## Exercise: comparing elastic constant C44 and Young's modulus across crystals of space group P4/nmm

We start from a table of 20 crystals of space group P4/nmm. The columns give the elastic constant C44 and Young's modulus, which were obtained from PET-OMAD-S calculations run in UPET 0.3.1.

```
crystal   C44 (GPa)  Young's modulus (GPa)
TaVN          129.5                    388
LiBeSb         23.0                     56
CsLiS          16.1                     38
HfTaN          54.9                    189
ZrWN           37.2                    143
HfSiSe         85.7                    185
HfTaC2        129.3                    419
TiTa2N         77.2                    184
SrHCl          27.8                     62
NbAgSi2        72.8                    175
ZrAg           72.9                    119
CaZn2Ge2        9.0                     50
RbLiSe         11.8                     36
LiBeAs         35.1                     87
NaCdSb         10.7                     32
VWN           115.4                    352
KPbSb           4.6                     11
NaLiSe         21.1                     51
NaInSi         13.2                     36
KLiSe          13.7                     38
```

- The elastic constant C44 ranges from 4.6 GPa for KPbSb up to 129.5 GPa for TaVN.
- Now compare elastic constant C44 with Young's modulus. On the whole, the crystals with a higher elastic constant C44 are also the ones whose Young's modulus is higher.
- A departure from this is found for NaInSi and CaZn2Ge2. Although the elastic constant C44 of NaInSi is higher (13.2 GPa versus 9.0 GPa), its Young's modulus is lower (36 GPa versus 50 GPa).
- The same kind of exception turns up again for TiTa2N and HfTaN. Here TiTa2N has the higher elastic constant C44, 77.2 GPa against 54.9 GPa for HfTaN, yet its Young's modulus of 184 GPa is lower than the 189 GPa found for HfTaN.
- In the sequence NaLiSe 21.1 GPa, KLiSe 13.7 GPa, RbLiSe 11.8 GPa, only one element is replaced by the next one down its group, and each step lowers the elastic constant C44.